Calculated effective hole masses for crystals that contain niobium

Computed values of the effective hole masses are given for 9 crystals that contain niobium. We used PBE within CP2K. Before computing these properties, we relaxed each structure with PBEsol. The calculations do not produce the mean atomic mass. We obtain it from the formula of each crystal.

```
crystal         structure  mean atomic mass (u)  hole mass (mₑ)
YNbO4               P-4m2                    41           1.371
NbGaO4             Pmc2_1                    38           3.753
Ba3NbGa3Si2O14       P321                    43           3.153
NbBiO4              P-4m2                    61           0.715
NbGe2SbO6            Amm2                    46           0.676
SrLi2TaNbO7        P4/nmm                    41           1.596
NbVO5                  Pm                    32           2.058
Nb2O5                C2/m                    38           1.948
TaNb2VO10             P-4                    41           1.832
```

A higher mean atomic mass usually goes with a smaller effective hole mass in this set. The trend does not hold for Ba3NbGa3Si2O14 and YNbO4. Ba3NbGa3Si2O14 has a mean atomic mass of 43 u, which is higher than the 41 u of YNbO4. Its effective hole mass of 3.153 mₑ is still larger than the 1.371 mₑ of YNbO4.